**Computed minimum direct gaps across crystals that contain oxygen**

The values below are minimum direct gaps of 10 crystals that contain oxygen, computed with revPBE as implemented in FLEUR MaX-R8.1. A prior relaxation with r2SCAN provided the crystal structures for these calculations. Values of mean atomic mass follow from each formula and are not outputs of the calculations.

```
crystal,structure,mean atomic mass (u),minimum direct gap (eV)
ScNbPb2O6,P4/mmm,64.8,1.50
KLaSn2O6,P4/mmm,51.1,2.16
Ba2ScNbO6,P4/mmm,50.9,0.80
La2ScAlO6,C2/m,44.6,4.12
MgZn4CdO6,P2/m,41.2,1.15
YNbO4,Cmmm,41.0,2.53
ZrGeO4,Pmn2_1,38.0,2.09
CaZnO2,Cmmm,34.4,2.09
Ca2ScNbO6,P4/mmm,31.4,1.49
Mg2ScNbO6,P4/mmm,28.2,1.85
```

The mean atomic mass does not follow the minimum direct gap in any clear way here.